**Ionisation energy, minimum direct gap and electron affinity of films that contain hydrogen**

The table lists the ionisation energy, minimum direct gap and electron affinity of 7 films that contain hydrogen. All values were calculated with SCAN in VASP. A separate method, r2SCAN, was used earlier to relax the structures.

```
crystal         crystal structure    film  ionisation energy (eV)  minimum direct gap (eV)  electron affinity (eV)
K2HBrO(100)                P2_1/m  19.0 Å                   4.687                     4.01                   0.714
CaH2(010)                    Pnma   5.3 Å                   4.758                     3.94                   0.886
NaHO(010)                  P2_1/m   6.8 Å                   4.415                     3.36                   1.173
Cs3HF2(001)                  Immm  19.2 Å                   3.002                     3.34                   0.300
SrCaOsH6(110)               F-43m  10.4 Å                   4.088                     2.28                   1.805
YH2Cl(11-20)               P6/mmm  15.2 Å                   4.798                     1.39                   3.413
SrAlSnH(11-20)               P3m1   8.9 Å                   4.000                     0.67                   3.483
```

The minimum direct gap and the electron affinity tend to move in opposite directions. A larger minimum direct gap is mostly found with a smaller electron affinity. One exception is CaH2(010) compared with Cs3HF2(001): CaH2(010) has the larger minimum direct gap of the two (3.94 eV against 3.34 eV), yet its electron affinity is larger (0.886 eV against 0.300 eV). The minimum direct gap ranges from 0.67 eV for SrAlSnH(11-20) to 4.01 eV for K2HBrO(100).